Table of band gaps: crystals of space group P3m1

The table gives band gaps for 12 crystals of space group P3m1, calculated with G0W0@PBE in ABINIT 10.8.3. Geometries come from an earlier relaxation with PBEsol. Unlike the other columns, mean atomic mass follows from the formula alone.

```
crystal    band gap (eV)  mean atomic mass (u)
Ag2ICl              2.01                    95
Zn2TeSe             1.19                    84
Zn3Te2S             0.97                    81
MgZnHgS3            1.60                    64
AlInAsP             1.94                    62
MgCd2S3             2.66                    58
Al2GaSbP2           0.64                    51
Si2PbC3             0.81                    50
GaBP2               1.07                    36
Si2SnC3             1.27                    35
Si2GeC3             1.99                    27
ScAlN2              4.10                    25
```

ScAlN2 has the largest band gap in the table, at 4.10 eV, and Al2GaSbP2 the smallest, at 0.64 eV. No clear pattern links the band gap to the mean atomic mass among these crystals. The band gap decreases step by step in Si2GeC3 1.99 eV, Si2SnC3 1.27 eV, Si2PbC3 0.81 eV, a series in which one element descends one group.